The table lists the band gap and effective electron mass of 8 crystals that contain scandium, calculated with r2SCAN in VASP. Structural relaxation preceded these calculations and used PBE.

```
crystal             band gap (eV)  electron mass (mₑ)
La2ScGaO6 (P4/mmm)          3.363               0.658
Sc3InN4 (C2/m)              1.371               0.473
Lu2ScAlO6 (R3)              5.332               0.833
Sc2SnPbO6 (R3)              2.729               0.810
ScGa2InO6 (R3)              3.217               0.305
Sc3In2N5 (I4/mmm)           0.878               0.350
Sc5AlN6 (P31m)              1.113               0.492
Sc2O3 (Ia-3)                4.386               1.150
```

Lu2ScAlO6 has the largest band gap in the table (5.332 eV). The smallest belongs to Sc3In2N5 (0.878 eV). Crystals with a larger band gap tend to have a larger effective electron mass, though not in every case.

One exception is ScGa2InO6. It has a larger band gap than Sc5AlN6, 3.217 eV against 1.113 eV, but a smaller effective electron mass, 0.305 mₑ against 0.492 mₑ. A mean band gap of 3.805 eV holds for the 5 crystals that contain oxygen, and one of 1.121 eV for the others. These calculations say nothing about whether every crystal listed can be made, and some are known only on paper.